Results for point defects in crystals that contain oxygen: change in volume per atom and maximum gap near the Fermi level

This table gives calculated values of the change in volume per atom and maximum gap near the Fermi level for 12 point defects in crystals that contain oxygen. All values come from PBEsol calculations run in VASP.

\begin{tabular}{lrrrr}
\hline
crystal & crystal structure & defect & change in volume (\%) & max. gap near the Fermi level (eV) \\
\hline
La2O3 & P-3m1 & N-doped, cell of 30 atoms & 0.21 & 3.06 \\
Ba2ZrTiO6 & P4mm & Hf-doped, cell of 40 atoms & 1.08 & 2.47 \\
MgZn3O4 & P3m1 & Ag-doped, cell of 32 atoms & 1.66 & 0.74 \\
Ba2ZrSnO6 & P4/mmm & 8.33\% N & 0.97 & 2.54 \\
HfO2 & Pca2\_1 & 12.5\% Nb & -0.47 & 3.19 \\
SrTiO3 & cubic perovskite & Nb-doped, cell of 40 atoms & 1.28 & 1.90 \\
LiAlO2 & P3m1 & Co-doped, cell of 36 atoms & 1.21 & 0.95 \\
ZnO & rock salt & 12.5\% H & 1.37 & 1.76 \\
Li2TiSiO5 & P4/nmm & Bi-doped, cell of 36 atoms & 4.48 & 1.45 \\
Ga3InCu4O8 & P2/m & Sn-doped, cell of 32 atoms & 3.91 & 0.24 \\
MgAl2O4 & R3m & Si-doped, cell of 28 atoms & 2.29 & 1.92 \\
GaInO3 & C2/m & 16.7\% F & 5.65 & 0.78 \\
\hline
\end{tabular}

With 3.19 eV, the maximum gap near the Fermi level of HfO2 with 12.5% Nb is the largest in this table. The maximum gap near the Fermi level of Sn-doped Ga3InCu4O8, 0.24 eV, is the smallest. As a tendency, a crystal with a larger change in volume per atom has a smaller maximum gap near the Fermi level. One exception is Si-doped MgAl2O4, whose change in volume per atom of 2.29 % is larger than the 1.21 % of Co-doped LiAlO2, whilst its maximum gap near the Fermi level, 1.92 eV, is larger than 0.95 eV.